**Density of states near the Fermi level, volume per atom and density for a set of crystals of space group P-62m**

Here we collect calculated values of the density of states near the Fermi level, volume per atom and density for 11 crystals of space group P-62m. Every value comes from PBEsol calculations run in VASP 6.6.1.

```
crystal,DOS within 0.2 eV of the Fermi level (states/eV per atom),volume per atom (Å³),density (g/cm³)
Pt6Si2Pb,0.218,15.9,16.64
Mo2Si,0.603,14.4,8.48
TiOsP,0.719,13.7,10.88
TiRuP,0.746,13.4,7.42
CrGaP,0.786,12.8,6.62
Ru2P,0.925,13.0,9.95
LaFeGe,0.935,20.7,7.16
Zr6NiSn2,1.037,20.8,7.47
La8S,1.338,31.9,6.62
La8Se,1.422,32.5,6.76
La8Te,1.493,33.8,6.76
```

Averaged over the 4 crystals that contain lanthanum, the density is 6.83 g/cm³. For the remaining crystals it is 9.64 g/cm³. As a general trend, a crystal with a higher density of states near the Fermi level tends to have a lower density. The trend does not hold for Zr6NiSn2 and CrGaP. Although the density of states near the Fermi level of Zr6NiSn2 is higher (1.037 states/eV per atom against 0.786 states/eV per atom), its density of 7.47 g/cm³ is higher than the 6.62 g/cm³ of CrGaP.